The table below lists the distance to the site's neighbours and change in volume per atom of 13 point defects in crystals that contain tungsten, all calculated with CHGNet 0.3.0+D3(BJ) in the chgnet package.

```
crystal    crystal structure                      defect  mean distance to neighbours (Å)  change in volume (%)
WMo3Se8                P-6m2  In-doped, cell of 36 atoms                             2.70                 1.848
WMo3S8                    Cm  Sc-doped, cell of 48 atoms                             2.50                 0.975
WMoS4                  P-6m2                    6.25% Cl                             2.49                 0.542
Sr2NiWO6                I4/m  Zn-doped, cell of 40 atoms                             2.09                 0.512
MgZnW2O8                  P2   N-doped, cell of 24 atoms                             1.77                 0.490
WS2                 P6_3/mmc  Zn-doped, cell of 24 atoms                             2.44                 0.393
WMoSeS3                 P3m1   P-doped, cell of 36 atoms                             2.43                 0.021
WMo3Se3S5                 Pm  Re-doped, cell of 24 atoms                             2.43                −0.283
WMoSe3S                 P3m1  As-doped, cell of 24 atoms                             2.53                −0.337
WSeS                      Cm                    12.5% As                             2.54                −0.566
WMoTeSe3                P3m1   V-doped, cell of 24 atoms                             2.52                −0.738
W2TeSe2S                P3m1                       25% P                             2.45                −1.492
WMoSe4                 P-6m2   N-doped, cell of 24 atoms                             2.07                −2.130
```

The distance to the site's neighbours does not follow the change in volume per atom in any clear way for these crystals. The largest distance to the site's neighbours in the table is that of In-doped WMo3Se8, at 2.70 Å. At the other end stands N-doped MgZnW2O8, with 1.77 Å. Of the crystals in the table, 8 contain sulfur. Their mean distance to the site's neighbours is 2.48 Å, compared with 2.23 Å for all the others.